The density and volume per atom of 8 crystals of space group P4/mmm that contain oxygen were calculated with PET-OMat-S in UPET and are listed below. The mean atomic mass is not a calculated result. It follows from the formula.

```
crystal      density (g/cm³)  mean atomic mass (u)  volume per atom (Å³)
Ba3CdP2O                4.30                    86                  33.2
YBi2O4F                 7.70                    74                  15.9
Ca2NbBiO6               5.20                    48                  15.3
BaSrZrHfO6              6.68                    59                  14.7
EuTa2O6                 8.03                    68                  14.0
KLaRu2O6                6.36                    48                  12.4
SrCaAl2O6               4.21                    28                  10.9
Mg14CoCuO16             3.85                    22                   9.7
```

- Range of the volume per atom: from 9.7 Å³ for Mg14CoCuO16 to 33.2 Å³ for Ba3CdP2O.
- The volume per atom tends to be larger where the mean atomic mass is higher.
- Counterexample: EuTa2O6 and Ca2NbBiO6. Mean atomic mass: 68 u and 48 u. Volume per atom: 14.0 Å³ and 15.3 Å³. So EuTa2O6 has the higher mean atomic mass and yet the smaller volume per atom.